### Computed values for germanium-doped crystals: distance to the site's neighbours and density of states near the Fermi level

The table covers 8 germanium-doped crystals. Its columns give the distance to the site's neighbours and density of states near the Fermi level, as calculated with r2SCAN in VASP 6.6.1.

\begin{tabular}{lrrrr}
\hline
crystal & crystal structure & defect & mean distance to neighbours (Å) & DOS within 0.4 eV of the Fermi level (states/eV per atom) \\
\hline
Zr6AlSn & Pm-3 & Ge-doped, cell of 32 atoms & 3.0883 & 1.16 \\
Sb & R-3m & Ge-doped, cell of 32 atoms & 3.0698 & 0.17 \\
NaAlSi & P4/nmm & Ge-doped, cell of 24 atoms & 2.5633 & 0.12 \\
MgNi2Sb & Heusler & Ge-doped, cell of 32 atoms & 2.5112 & 0.44 \\
ZrHfCN & R3m & Ge-doped, cell of 28 atoms & 2.4966 & 0.24 \\
Hf4CN3 & Pm-3m & Ge-doped, cell of 32 atoms & 2.4417 & 0.28 \\
TaNbCN & Pmm2 & Ge-doped, cell of 32 atoms & 2.4350 & 0.52 \\
InSnO4 & I-4m2 & Ge-doped, cell of 30 atoms & 1.8930 & 0.93 \\
\hline
\end{tabular}

Ge-doped Zr6AlSn has the largest distance to the site's neighbours in the table (3.0883 Å). The smallest belongs to Ge-doped InSnO4 (1.8930 Å). The distance to the site's neighbours does not follow the density of states near the Fermi level in any clear way here.